Table of surface energy, work function and density of states near the Fermi level for films with (11-20) faces that contain nitrogen

Calculated values of the surface energy, work function and density of states near the Fermi level for 13 films with (11-20) faces that contain nitrogen are collected in the table. The calculations used PBEsol in Quantum ESPRESSO 7.5.

| crystal | crystal structure | film | surface energy (J/m²) | work function (eV) | DOS within 0.2 eV of the Fermi level (states/eV per atom) |
|---|---|---|---|---|---|
| VN(11-20) | WC type | 5.4 Å | 3.6 | 4.14 | 0.8 |
| ZrTaNb2N4(11-20) | P3m1 | 4.5 Å | 2.8 | 3.94 | 0.8 |
| TaNb2N3(11-20) | P-6m2 | 5.9 Å | 3.2 | 4.20 | 0.6 |
| TiNbN2(11-20) | P-6m2 | 4.4 Å | 2.9 | 3.85 | 0.6 |
| Nb2CN(11-20) | R-3m | 4.7 Å | 3.0 | 4.03 | 0.6 |
| TaNbCN(11-20) | R-3m | 6.3 Å | 3.0 | 3.91 | 0.6 |
| HfTaN2(11-20) | P-6m2 | 7.5 Å | 2.8 | 4.18 | 0.6 |
| TiAlN2(11-20) | P3m1 | 9.5 Å | 1.8 | 3.23 | 0.4 |
| WMoN2(11-20) | P-6m2 | 5.7 Å | 2.2 | 4.48 | 0.4 |
| TaWN2(11-20) | P-6m2 | 8.7 Å | 2.4 | 4.51 | 0.3 |
| AlWN2(11-20) | P3m1 | 8.9 Å | 1.5 | 3.70 | 0.3 |
| Al2PN(11-20) | R-3m | 7.8 Å | 0.9 | 4.69 | 0.3 |
| ZnCdNF(11-20) | P3m1 | 8.5 Å | 0.7 | 4.68 | 0.2 |

VN(11-20) has the highest surface energy in the table, 3.6 J/m², and ZnCdNF(11-20) the lowest, 0.7 J/m². A higher density of states near the Fermi level mostly goes with a higher surface energy in this table. Compare ZrTaNb2N4(11-20) with TaNb2N3(11-20). The density of states near the Fermi level of ZrTaNb2N4(11-20) is higher (0.8 states/eV per atom against 0.6 states/eV per atom), while its surface energy is lower (2.8 J/m² against 3.2 J/m²). Splitting the table, the 3 crystals that contain aluminium give a mean surface energy of 1.4 J/m² and the remaining ones 2.7 J/m².